# Elastic constant C44, band gap and Poisson's ratio computed for a set of crystals that contain nitrogen

For 6 crystals that contain nitrogen, the elastic constant C44, band gap and Poisson's ratio were calculated with PBE+D3(BJ) in SIESTA and are given in the table.

| crystal | C44 (GPa) | band gap (eV) | Poisson's ratio |
|---|---|---|---|
| AlN (zinc blende) | 180 | 3.306 | 0.2470 |
| ZnSiN2 (R-3m) | 88 | 2.434 | 0.2570 |
| MgSiN2 (P3m1) | 60 | 1.455 | 0.2698 |
| ZnGeN2 (R-3m) | 56 | 0.691 | 0.2811 |
| MgSiN2 (R3m) | 46 | 1.477 | 0.2896 |
| MgSnN2 (R3m) | 41 | 0.000 | 0.3026 |

The values of band gap span from 3.306 eV for AlN down to 0.000 eV for MgSnN2. Most crystals with a larger band gap also show a higher elastic constant C44.

MgSiN2 (R3m) and MgSiN2 (P3m1) are one exception to this tendency: MgSiN2 (R3m) has the larger band gap (1.477 eV against 1.455 eV), yet its elastic constant C44 is lower (46 GPa against 60 GPa). Crystals that contain magnesium, 3 in number, have a mean band gap of 0.977 eV, while the rest average 2.144 eV.